The table below lists the volume per atom and elastic constant C13 of 16 crystals of space group P4/mmm, which we calculate with PET-OMat-S in UPET.

| crystal | volume per atom (Å³) | C13 (GPa) |
|---|---|---|
| TaNbRu2 | 16.173 | 177 |
| Al3RhIr2 | 13.627 | 162 |
| FeNi6Pd | 11.495 | 150 |
| Mn2NiAu | 14.255 | 142 |
| MnFeCo2 | 11.712 | 117 |
| Al7Cu2Ru5 | 13.490 | 115 |
| YSc7N8 | 11.975 | 97 |
| Ti3Co | 15.027 | 96 |
| YInN2 | 14.033 | 90 |
| Al6CuPt | 15.060 | 64 |
| HfVSiC | 14.360 | 52 |
| BaRu2Sb2S | 23.436 | 42 |
| La2ZnAg | 27.302 | 35 |
| NaCuCl2 | 19.328 | 28 |
| ZnPbSeS | 23.821 | 26 |
| Mg6Zn2AlN | 21.597 | 11 |

The table places La2ZnAg at one end of the volume per atom range, with 27.302 Å³, and FeNi6Pd at the other, with 11.495 Å³. The table shows a tendency for volume per atom to fall where elastic constant C13 rises. One departure is seen for TaNbRu2, whose elastic constant C13 of 177 GPa is higher than the 97 GPa of YSc7N8, while its volume per atom of 16.173 Å³ is larger than the 11.975 Å³ of YSc7N8. The tendency also fails for Al3RhIr2 and MnFeCo2. Al3RhIr2 reaches a higher elastic constant C13 than MnFeCo2, 162 GPa against 117 GPa, and still ends up with a larger volume per atom: 13.627 Å³ compared with 11.712 Å³. A mean volume per atom of 24.240 Å³ holds for the 3 crystals that contain zinc, against 14.921 Å³ for the remaining ones.